I calculated the surface energy, density of states near the Fermi level and work function of 8 films with (010) faces with PBE in Quantum ESPRESSO 7.5, and the results are in the table below.

```
crystal       crystal structure   film  surface energy (J/m²)  DOS within 0.2 eV of the Fermi level (states/eV per atom)  work function (eV)
ScTiN2(010)                Pmmn  8.8 Å                   1.12                                                      0.213                 2.6
ZrTiN2(010)                Pmmn  4.5 Å                   1.30                                                      0.508                 2.7
TiTaSi2(010)               Immm  6.8 Å                   1.43                                                      0.831                 3.8
ZrTiSi2(010)             P2_1/m  7.4 Å                   1.82                                                      0.605                 3.7
ScNiSi(010)                Pnma  6.0 Å                   1.89                                                      0.651                 4.2
TaNb(010)                  Cmme  9.4 Å                   2.23                                                      1.441                 4.7
FeCo(010)                  Cmme  8.1 Å                   2.29                                                      1.065                 4.9
TaW(010)                   Cmmm  9.2 Å                   2.71                                                      0.827                 4.8
```

The lowest surface energy belongs to ScTiN2(010), at 1.12 J/m². The highest belongs to TaW(010), at 2.71 J/m². Crystals with a higher surface energy mostly have a larger work function as well. This does not hold for ZrTiSi2(010) and TiTaSi2(010). Although ZrTiSi2(010) has a higher surface energy, 1.82 J/m² against 1.43 J/m², its work function of 3.7 eV is smaller than the 3.8 eV of TiTaSi2(010). The 4 crystals that contain titanium have a mean surface energy of 1.42 J/m², the others one of 2.28 J/m².